### Crystals with the bcc structure: lattice parameter a and density

The calculations used PET-MAD-S 1.6 in UPET and cover 10 crystals with the bcc structure. For each, the table gives the lattice parameter a and density.

| crystal | a (Å) | density (g/cm³) |
|---|---|---|
| Ra | 5.327 | 4.965 |
| Pb | 3.969 | 11.004 |
| Sn | 3.763 | 7.399 |
| Sc | 3.692 | 2.966 |
| Zr | 3.592 | 6.535 |
| Li | 3.496 | 0.539 |
| Ti | 3.260 | 4.590 |
| Cu | 2.842 | 9.199 |
| Cr | 2.839 | 7.546 |
| Ni | 2.752 | 9.354 |

The lattice parameter a is largest for Ra and smallest for Ni. In this table, the lattice parameter a and the density show no clear relation. Sn and Sc match closely in lattice parameter a (3.763 Å, 3.692 Å) but not in density (7.399 g/cm³, 2.966 g/cm³).